Using GPAW with PBEsol, we computed the density, density of states near the Fermi level and lattice parameter a of 10 crystals of space group Pmn2_1 that contain carbon, and the table reports the results.

| crystal | density (g/cm³) | DOS within 0.2 eV of the Fermi level (states/eV per atom) | a (Å) |
|---|---|---|---|
| TiSiSnC | 5.65 | 0.584 | 3.1627 |
| ZrSiSnC | 6.23 | 0.559 | 3.2175 |
| TaSiSnC | 9.18 | 0.460 | 3.1105 |
| Sn3C | 6.42 | 0.411 | 3.5951 |
| SiSnPbC | 7.63 | 0.369 | 3.1788 |
| SnGeSiC | 5.72 | 0.286 | 3.0996 |
| HgSnB2C | 7.55 | 0.270 | 2.8689 |
| SiGe2C | 5.13 | 0.241 | 3.0934 |
| Si3C | 2.72 | 0.147 | 3.3604 |
| Ge3C | 5.64 | 0.085 | 3.5631 |

The values of the lattice parameter a span a range between HgSnB2C, at 2.8689 Å, and Sn3C, at 3.5951 Å. No systematic connection between the density and the lattice parameter a is apparent in these results. The lattice parameter a rises steadily through the series Si3C 3.3604 Å, Ge3C 3.5631 Å, Sn3C 3.5951 Å, in which one element moves down its group.